Calculated density, mean nearest-neighbour distance and band gap of crystals that contain gallium

The table lists the density, mean nearest-neighbour distance and band gap of 10 crystals that contain gallium, calculated with LDA in GPAW 26.7.0.

```
crystal,density (g/cm³),mean nearest-neighbour distance (Å),band gap (eV)
GaInSb2 (P3m1),5.86,2.66,0.0
AlGa2InSb4 (P3m1),5.46,2.65,0.0
GaSb (NiAs type),7.03,2.84,0.0
GaInAsP (Pmm2),5.15,2.44,0.3
GaIn3Se3S (P3m1),5.51,2.54,0.4
GaBAsP (R3m),4.66,2.08,0.5
Al2Ga2Se3S (P3m1),4.18,2.41,0.9
Ga2HgSe4 (I-4),6.36,2.44,0.9
Al3GaAs2P2 (Pm),3.55,2.37,1.4
ScAl2GaN4 (Pm),4.08,1.91,3.3
```

In most cases, the crystal with the larger band gap has the smaller mean nearest-neighbour distance. An exception: the band gap of Al2Ga2Se3S is larger than that of GaBAsP (0.9 eV against 0.5 eV), but its mean nearest-neighbour distance is larger (2.41 Å against 2.08 Å). For the 3 crystals that contain antimony, the band gap averages 0.0 eV. For the remaining crystals it averages 1.1 eV. With LDA, volumes tend to come out slightly small, which makes the densities slightly too high.